# Crystals that contain potassium and their calculated density and volume per atom

The table below contains 13 crystals that contain potassium, together with their density and volume per atom as calculated in VASP with LDA. The mean atomic mass is not a result of the calculations, but follows directly from the formula.

| crystal | density (g/cm³) | mean atomic mass (u) | volume per atom (Å³) |
|---|---|---|---|
| K3Ba (Fm-3m) | 1.71 | 63.7 | 61.9 |
| KCl (zinc blende) | 1.58 | 37.3 | 39.1 |
| K3Pd (Cu3Au type) | 2.83 | 55.9 | 32.8 |
| KBr (NiAs type) | 3.04 | 59.5 | 32.6 |
| KCl (NiAs type) | 2.19 | 37.3 | 28.2 |
| KYSe2 (P4/mmm) | 4.65 | 71.5 | 25.5 |
| KCl (CsCl type) | 2.56 | 37.3 | 24.2 |
| KNaCl2 (R-3m) | 2.30 | 33.2 | 24.0 |
| K2TaCl6 (Fm-3m) | 3.66 | 52.4 | 23.8 |
| KAuF3 (cubic perovskite) | 5.99 | 58.6 | 16.2 |
| KZnF3 (cubic perovskite) | 4.26 | 32.3 | 12.6 |
| KNbO3 (cubic perovskite) | 4.84 | 36.0 | 12.4 |
| KMgF3 (cubic perovskite) | 3.39 | 24.1 | 11.8 |

Of all crystals listed, K3Ba has the largest volume per atom (61.9 Å³), while KMgF3 has the smallest (11.8 Å³). In most cases, the crystals with a higher density are those with a smaller volume per atom. The tendency does not hold for every pair. For KBr, the density is higher than for KNaCl2 (3.04 g/cm³ and 2.30 g/cm³), but the volume per atom is larger (32.6 Å³ and 24.0 Å³). That KBr is denser than KNaCl2 while having the larger volume per atom is explained by its heavier atoms: the mean atomic mass is 59.5 u for KBr and 33.2 u for KNaCl2. A further exception is KYSe2. Its density of 4.65 g/cm³ is higher than the 3.39 g/cm³ of KMgF3, yet its volume per atom, 25.5 Å³, is larger than that of KMgF3 (11.8 Å³). The larger volume per atom of KYSe2 would by itself lower its density. Its mean atomic mass, however, is 71.5 u, against 24.1 u for KMgF3, and this is what makes KYSe2 the denser of the two. Separating the 3 crystals that contain fluorine from the rest gives a mean volume per atom of 13.5 Å³ for the former and 30.4 Å³ for the latter.

The densities obtained with LDA are usually slightly too high, because the volumes it gives are slightly smaller than measured.